Data brief on single layers: effective electron mass and mean nearest-neighbour distance

The table lists 6 single layers with their effective electron mass and mean nearest-neighbour distance. I calculated all values with LDA in VASP 6.6.1.

```
crystal    electron mass (mₑ)  mean nearest-neighbour distance (Å)
GeSnTe2                  0.11                                2.787
Ga5In3Se8                0.15                                2.468
InS                      0.37                                2.501
WO2                      0.37                                2.028
WSeS                     0.66                                2.432
MgSnP2S6                 0.72                                2.173
```

GeSnTe2 has the largest mean nearest-neighbour distance here (2.787 Å), while WO2 has the smallest (2.028 Å). The effective electron mass and the mean nearest-neighbour distance tend to move in opposite directions in this table. I note an exception in WSeS and WO2. The effective electron mass is 0.66 mₑ for WSeS and 0.37 mₑ for WO2, and the mean nearest-neighbour distance is 2.432 Å and 2.028 Å, so the mean nearest-neighbour distance of WSeS is larger.